# Density of states near the Fermi level and mean nearest-neighbour distance in single layers that contain tellurium

Below are density of states near the Fermi level and mean nearest-neighbour distance for 8 single layers that contain tellurium. All values come from PBEsol calculations run in Quantum ESPRESSO 7.5.

```
crystal     DOS within 0.2 eV of the Fermi level (states/eV per atom)  mean nearest-neighbour distance (Å)
HfTeS                                                            0.15                               2.6373
NbRuTe4                                                          0.25                               2.6818
ReMoTe4                                                          0.36                               2.6925
PtWTe2Se2                                                        0.45                               2.5369
NbMoTe2Se2                                                       0.45                               2.6219
Cu2TeSe                                                          0.50                               2.4263
GaAuTeSe                                                         0.60                               2.5198
NbPtTe2Se2                                                       0.60                               2.5862
```

At 2.6925 Å, the mean nearest-neighbour distance of ReMoTe4 is the largest in the table. At 2.4263 Å, that of Cu2TeSe is the smallest. Crystals with higher densities of states near the Fermi level mostly have smaller mean nearest-neighbour distances. Compare ReMoTe4 and HfTeS. With 0.36 states/eV per atom, the density of states near the Fermi level of ReMoTe4 is higher than the 0.15 states/eV per atom of HfTeS, yet its mean nearest-neighbour distance, 2.6925 Å, is larger than 2.6373 Å.